## Table of formation energy, volume per atom and density for crystals of four elements

We calculate the formation energy, volume per atom and density of 12 crystals of four elements with PBEsol, using SIESTA 5.4.2, and collect the results in the table below. The column with the mean atomic mass follows from the formula and does not depend on the calculations.

```
crystal     structure  formation energy (eV/atom)  volume per atom (Å³)  density (g/cm³)  mean atomic mass (u)
NaLi2CuS2       P-6m2                      -0.802                15.196              3.0                  27.4
Rb2ScTlCl6      Fm-3m                      -2.043                32.109              3.3                  63.3
NbSi4Ge4C         R3m                       0.353                19.372              4.4                  50.8
AlIn6As2P5        R3m                      -0.231                25.854              4.7                  72.9
Cd4TeSe2S          Pm                      -0.475                28.305              5.6                  95.9
Zr2HfSiO8       I-42m                      -3.439                10.560              6.8                  43.1
NbMoCN            R3m                      -0.670                10.667              8.4                  53.7
KHf2BiO6        I-42m                      -2.777                13.440              8.7                  70.1
HfTiZnPd       P4/mmm                      -0.392                16.217             10.2                  99.5
ZrTaCN         P4/mmm                      -1.378                11.419             10.8                  74.5
ZrHf5C2N4        C2/m                      -1.834                11.804             12.5                  88.6
Nb3AgPtW3        Pmmm                       0.090                16.424             14.3                 141.6
```

Sort the table by density, and the mean atomic mass mostly increases along with it. Compare Zr2HfSiO8 and Rb2ScTlCl6: the density is 6.8 g/cm³ for Zr2HfSiO8 and 3.3 g/cm³ for Rb2ScTlCl6, while the mean atomic mass is 43.1 u and 63.3 u. So Zr2HfSiO8 has the higher density but a lower mean atomic mass. Why is Rb2ScTlCl6 less dense than Zr2HfSiO8 when its atoms weigh more? Its atoms occupy 32.109 Å³ each, while those of Zr2HfSiO8 occupy 10.560 Å³, and this more than makes up for the extra mass. The density ranges from 3.0 g/cm³ for NaLi2CuS2 up to 14.3 g/cm³ for Nb3AgPtW3. Averaged over the 3 crystals that contain nitrogen, the density comes to 10.6 g/cm³. The other crystals give a mean of 6.8 g/cm³. Keep in mind that the calculations say nothing about whether each crystal can actually be made, and some exist only on paper.